Crystals that contain nitrogen: minimum direct gap and volume per atom

This table holds 8 crystals that contain nitrogen. Each row gives the minimum direct gap and volume per atom, calculated with PBE in VASP.

| crystal | structure | minimum direct gap (eV) | volume per atom (Å³) |
|---|---|---|---|
| AlGa3In2N6 | Cm | 0.99 | 12.920 |
| Sc2GaInN4 | P3m1 | 1.32 | 14.266 |
| LaZnNO | P4/nmm | 1.55 | 14.940 |
| Si2GePbN4O2 | P1 | 1.65 | 14.381 |
| YAl2Ga4InN8 | Cm | 1.82 | 12.678 |
| NaAgN2O4 | Cm | 1.83 | 15.176 |
| Ti2Si2SN4O | Cm | 2.11 | 13.461 |
| Mg3N2O8 | P2_1/c | 5.14 | 10.929 |

We find no clear link between the minimum direct gap and the volume per atom in these crystals. Volumes from PBE are usually slightly larger than measured, and densities are therefore slightly too low.